The table below collects the density, formation energy and mean nearest-neighbour distance for 13 crystals of space group P4/mmm, computed with SevenNet-0 in SevenNet. Mean atomic mass is different: there is no calculation behind it, just the chemical formula.

| crystal | density (g/cm³) | mean atomic mass (u) | formation energy (eV/atom) | mean nearest-neighbour distance (Å) |
|---|---|---|---|---|
| Fe2Co2N | 7.9 | 48.7 | -0.03 | 2.0108 |
| MnPt | 13.7 | 125.0 | -0.36 | 2.7213 |
| Cd2Sn2TeSe3 | 6.4 | 103.3 | -0.42 | 2.9739 |
| Mg2ZrTiO6 | 3.7 | 28.4 | -2.47 | 2.0878 |
| ScTaPb2O6 | 8.9 | 73.6 | -2.36 | 2.1621 |
| ZrNbGe2O6 | 5.1 | 42.5 | -1.91 | 2.1494 |
| Sr2HfTaO6 | 7.6 | 63.1 | -3.13 | 2.2127 |
| Ru2SnPb3O9 | 9.1 | 72.4 | -1.08 | 2.1708 |
| InHF2 | 3.6 | 38.5 | -1.48 | 2.0271 |
| Sr2TaAlO6 | 6.4 | 47.9 | -3.06 | 2.1021 |
| DyY2ClO4 | 5.3 | 55.0 | -3.28 | 2.3629 |
| Fe2CoRhN | 8.4 | 57.5 | -0.02 | 2.0511 |
| GePb3Te4 | 7.5 | 150.6 | -0.32 | 3.1606 |

Of all the crystals here, GePb3Te4 gives the largest mean nearest-neighbour distance, 3.1606 Å, and Fe2Co2N the smallest mean nearest-neighbour distance, 2.0108 Å. On the whole, mean nearest-neighbour distance and mean atomic mass go up together, in the sense that crystals whose mean nearest-neighbour distance is larger mostly have a higher mean atomic mass. Not every pair fits. With 2.0878 Å, Mg2ZrTiO6 has a larger mean nearest-neighbour distance than Fe2Co2N (2.0108 Å), and still its mean atomic mass of 28.4 u is lower than that of Fe2Co2N, 48.7 u.